We ran LDA calculations in VASP 6.6.1 on 14 crystals that contain magnesium and collected their formation energy and band gap in the table below.

```
crystal             formation energy (eV/atom)  band gap (eV)
MgSiO3 (Pnma)                          −3.1156          6.174
MgO (rock salt)                        −3.1349          5.037
MgZnF4 (Cmmm)                          −3.1632          4.840
MgTiO3 (Pnma)                          −3.3003          2.389
Mg5CdSe6 (P3m1)                        −1.1250          1.726
MgCdSeS (P3m1)                         −0.9735          1.600
Mg2ZnCd2HgTe6 (C2)                     −0.4796          0.932
NaMgP (P6_3mc)                         −0.4727          0.855
MgCdPI (P3m1)                          −0.5172          0.332
Mg5CdAs4 (P-42m)                       −0.3766          0.163
Mg3Al2Cd2 (Cm)                         −0.0037          0.000
MgTl3 (P6_3/mmc)                       −0.0091          0.000
MgCoO2 (Pmmm)                          −1.9682          0.000
Sr2MgTeO6 (P4/mmm)                     −2.4997          0.000
```

Where the band gap is larger, the formation energy is usually lower. Take Mg2ZnCd2HgTe6 (band gap 0.932 eV, formation energy −0.4796 eV/atom) and Sr2MgTeO6 (band gap 0.000 eV, formation energy −2.4997 eV/atom). The first has the larger band gap, but its formation energy is higher, which goes against the trend.